Crystals that contain selenium: density of states at the Fermi level and density

What follows is a table of 7 crystals that contain selenium. The density of states at the Fermi level and density in it were calculated at the PBE+D3(BJ) level with VASP.

| crystal | DOS at the Fermi level (states/eV per atom) | density (g/cm³) |
|---|---|---|
| PtMoTeSe3 (P3m1) | 0.443 | 8.64 |
| Ta2Te3Se (P3m1) | 0.845 | 9.42 |
| NbWSe2S2 (P3m1) | 0.487 | 7.18 |
| TaWSe2S2 (P3m1) | 0.486 | 8.41 |
| TiSeS (C2/m) | 0.212 | 4.56 |
| Sc4Te3Se3 (Cm) | 0.158 | 5.65 |
| VWSe2S2 (P3m1) | 0.242 | 6.96 |

Density and density of states at the Fermi level broadly move in the same direction in this set: a higher density tends to come with a higher density of states at the Fermi level. Compare PtMoTeSe3 with NbWSe2S2. Although PtMoTeSe3 has the higher density, 8.64 g/cm³ against 7.18 g/cm³, its density of states at the Fermi level of 0.443 states/eV per atom is lower than that of NbWSe2S2, 0.487 states/eV per atom. Of all the entries, Sc4Te3Se3 has the lowest density of states at the Fermi level (0.158 states/eV per atom), while Ta2Te3Se has the highest (0.845 states/eV per atom). In VWSe2S2 0.242 states/eV per atom, NbWSe2S2 0.487 states/eV per atom, TaWSe2S2 0.486 states/eV per atom, one element is replaced by heavier members of the same group, and the density of states at the Fermi level shows no steady trend.